Calculated mean nearest-neighbour distance, longitudinal speed of sound, Poisson's ratio and shear modulus for crystals of space group P1

The table lists the mean nearest-neighbour distance, longitudinal speed of sound, Poisson's ratio and shear modulus of 10 crystals of space group P1, calculated with PET-OMAD-S in UPET.

```
crystal       mean nearest-neighbour distance (Å)  longitudinal speed of sound (km/s)  Poisson's ratio  shear modulus (GPa)
ScAl6GaN8                                  1.9043                               9.273             0.28                   96
AlGaIn8As4P6                               2.4994                               4.543             0.29                   30
AlAgSiTe3Se                                2.4733                               3.306             0.26                   19
Mg3ZnSi4N8                                 1.8242                               9.418             0.25                  104
GaAg2BSeS3                                 2.1353                               4.394             0.35                   22
Al3In3AsP5                                 2.4135                               5.442             0.30                   34
Te5Se                                      2.8526                               2.557             0.31                   12
AlGa10SbP12                                2.3652                               5.190             0.33                   27
TiTaNbCN2                                  2.0802                               6.901             0.27                  133
Cu2HgPbSeS3                                2.3509                               3.538             0.38                   16
```

The longitudinal speed of sound mostly decreases as the mean nearest-neighbour distance increases, with some exceptions. Al3In3AsP5 is an exception to this: its mean nearest-neighbour distance is larger than that of GaAg2BSeS3 (2.4135 Å against 2.1353 Å), yet its longitudinal speed of sound is higher (5.442 km/s against 4.394 km/s). Likewise, AlGaIn8As4P6 has a larger mean nearest-neighbour distance than Cu2HgPbSeS3 (2.4994 Å and 2.3509 Å), while its longitudinal speed of sound of 4.543 km/s is higher than the 3.538 km/s found for Cu2HgPbSeS3. At 2.8526 Å, the mean nearest-neighbour distance of Te5Se is the largest in the set. The mean nearest-neighbour distance of Mg3ZnSi4N8, 1.8242 Å, is the smallest.